### Crystals that contain mercury: bulk modulus, transverse speed of sound, density and mean nearest-neighbour distance

For 10 crystals that contain mercury, bulk modulus, transverse speed of sound, density and mean nearest-neighbour distance were calculated with PET-MAD-S 1.6 using UPET 0.3.1. The results are given below.

```
crystal            bulk modulus (GPa)  transverse speed of sound (km/s)  density (g/cm³)  mean nearest-neighbour distance (Å)
MgCuHg (Imma)                   79.92                               1.7              9.0                               2.7010
Zn2CdHg2S5 (Imm2)               62.13                               1.9              5.8                               2.4157
Cd2HgSeS2 (Imm2)                54.62                               1.6              5.9                               2.5691
CdHgSeS (Pmm2)                  51.33                               1.5              6.4                               2.5888
LaHg (CsCl type)                50.84                               1.2              9.5                               3.3776
Hg4Se3S (P-43m)                 48.27                               1.3              7.7                               2.6242
Cu2HgGeTe4 (Aem2)               47.41                               1.6              6.5                               2.5936
Zn3HgTe3Se (Cm)                 46.81                               1.8              6.2                               2.5938
HgTe (wurtzite)                 39.30                               1.3              7.7                               2.8402
Cs2HgTeS (Pmc2_1)               13.11                               1.1              4.9                               2.9171
```

Mean nearest-neighbour distance and transverse speed of sound tend to move in opposite directions here. Crystals with a larger mean nearest-neighbour distance mostly show a lower transverse speed of sound. Compared with CdHgSeS, MgCuHg has a larger mean nearest-neighbour distance (2.7010 Å against 2.5888 Å) but a higher transverse speed of sound (1.7 km/s against 1.5 km/s), contrary to the tendency. Zn2CdHg2S5 has the highest transverse speed of sound, at 1.9 km/s. Cs2HgTeS has the lowest, at 1.1 km/s.